Calculated values (MACE-MPA-0, MACE 0.3.16) of the shear modulus and formation energy are listed for 11 crystals of space group C2/m.

```
crystal,shear modulus (GPa),formation energy (eV/atom)
Cu3AuSn4,22,-0.0629
Hf5C2N3,183,-1.5695
TaWSi2Ge2,134,-0.1943
Ta6WB7,210,-0.6184
KScHf2O6,44,-3.3168
Mg6Se5S,43,-1.2685
Sc3InN4,130,-1.4010
Al3Cu2AgO6,73,-2.1583
Ca6Ge2SO,21,-1.3099
Cd4Te2SeS,19,-0.3789
Sc3Ga2N5,105,-1.1583
```

In this table, formation energy and shear modulus show no clear relation. Of the crystals, 3 contain sulfur. Their mean shear modulus is 28 GPa, against 113 GPa for the others. Range of the shear modulus: from 19 GPa for Cd4Te2SeS to 210 GPa for Ta6WB7.